## Table of distance to the site's neighbours and change in volume per atom for point defects in crystals that contain palladium

The following table contains the calculated distance to the site's neighbours and change in volume per atom for 10 point defects in crystals that contain palladium. All values were obtained with PBEsol in VASP.

```
crystal     crystal structure                      defect  mean distance to neighbours (Å)  change in volume (%)
Pd2Pt                   P-3m1                      25% Pb                           2.8053                  4.25
PdPtGe                   Amm2  Pb-doped, cell of 27 atoms                           2.7053                  2.75
TiPdGe                  P-62m  Sb-doped, cell of 27 atoms                           2.6740                  2.07
NiPd2PtSi4                 Pm                      25% Au                           2.7098                  1.86
AlFeCu3Pd3              P-4m2                    16.7% Ga                           2.6303                  1.62
ZrTi2PdSi4                 Pm                    12.5% Ge                           2.6477                  1.18
AgAuPd2Sn2              P-3m1  Hg-doped, cell of 36 atoms                           3.0152                  0.78
Pd                        fcc                     3.7% Ag                           2.7487                  0.31
PdTe2                    Pa-3  Pt-doped, cell of 24 atoms                           2.7024                  0.10
PdGe                     Pnma  Al-doped, cell of 32 atoms                           2.6436                 -0.29
```

The change in volume per atom ranged from -0.29 % for Al-doped PdGe to 4.25 % for Pd2Pt with 25% Pb. A comparison of the change in volume per atom with the distance to the site's neighbours revealed no systematic connection for these crystals. The 3 crystals that contain platinum had a mean change in volume per atom of 2.95 %, compared with 0.82 % for the remainder.